**Crystals that contain oxygen, with computed density and mean nearest-neighbour distance**

Calculations with PET-OMat-S in UPET 0.3.1 were carried out for 19 crystals that contain oxygen, and the resulting density and mean nearest-neighbour distance are tabulated below. The mean atomic mass is not a result of the calculations but follows directly from the chemical formula.

```
crystal              density (g/cm³)  mean atomic mass (u)  mean nearest-neighbour distance (Å)
Hf3TiO8 (Pmmm)                 9.346                  59.3                                 2.15
ZrNbPb2O6 (P4/mmm)             8.062                  69.5                                 2.23
FeWO4 (P2/c)                   7.103                  50.6                                 1.93
HfTi3O8 (Cmmm)                 5.566                  37.5                                 1.98
TiVP4O14 (P1)                  2.759                  22.3                                 1.58
ZrV3O8 (C2/m)                  4.689                  31.0                                 1.94
ZrNb2Pb3O9 (P4/mmm)            8.148                  69.5                                 2.23
Zr2HfMoO8 (P-4m2)              7.278                  48.7                                 2.10
TiIrO4 (P2_1/c)                7.714                  50.7                                 1.96
ZnO2 (Pa-3)                    5.315                  32.5                                 1.71
Y2NiO4 (I4/mmm)                5.827                  42.9                                 2.04
La2AlGaO6 (P4/mmm)             6.772                  47.1                                 2.07
KBrO3 (R3m)                    2.929                  33.4                                 1.92
Lu2NiO4 (I4/mmm)               9.618                  67.5                                 1.99
HfSiO4 (P4/nbm)                7.665                  45.1                                 1.76
Zn2CdSnO4 (Amm2)               5.548                  53.2                                 2.07
CuBiSeO (P4/nmm)               8.604                  91.9                                 2.43
AlAsO4 (I-4)                   2.695                  27.7                                 1.72
NaMnAsO4 (Pnma)                3.844                  31.0                                 1.88
```

The mean atomic mass and the density are seen to rise together in most cases, so that crystals with a higher mean atomic mass tend to show a higher density. An exception to this is found in Zn2CdSnO4 and HfSiO4. The mean atomic mass of Zn2CdSnO4 is higher (53.2 u against 45.1 u), yet its density is lower, at 5.548 g/cm³ compared with 7.665 g/cm³. It may be asked why Zn2CdSnO4 is less dense than HfSiO4 despite its heavier atoms. The answer lies in the volume per atom, which is 15.93 Å³ for Zn2CdSnO4 and 9.77 Å³ for HfSiO4. Density being mass per volume, the larger volume decides the comparison. At one end of the range lies Lu2NiO4, whose density of 9.618 g/cm³ is the highest in the table. At the other end lies AlAsO4, with 2.695 g/cm³.